Calculated bulk moduli of crystals of two elements

Below are the bulk moduli of 8 crystals of two elements, as calculated using B3LYP in the unnamed code. Unlike the other columns, the mean atomic mass is fixed by the formula and not calculated.

```
crystal  structure  bulk modulus (GPa)  mean atomic mass (u)
ZrN      rock salt                 253                    53
TiCo     CsCl type                 191                    53
CoAl     CsCl type                 189                    43
CoGa     CsCl type                 180                    64
PtAl2     fluorite                 127                    83
PdIn     CsCl type                 104                   111
AuAl2     fluorite                 100                    84
CuZn     CsCl type                  96                    64
```

At the top of the range for bulk modulus is ZrN, with 253 GPa. At the bottom is CuZn, with 96 GPa. Broadly, mean atomic mass and bulk modulus move in opposite directions: where the mean atomic mass is higher, the bulk modulus is usually lower. PdIn and CuZn are an exception: the mean atomic mass of PdIn is higher (111 u against 64 u), but its bulk modulus of 104 GPa is higher than that of CuZn (96 GPa). Splitting the table, the 3 crystals that contain cobalt give a mean bulk modulus of 187 GPa and the others 136 GPa.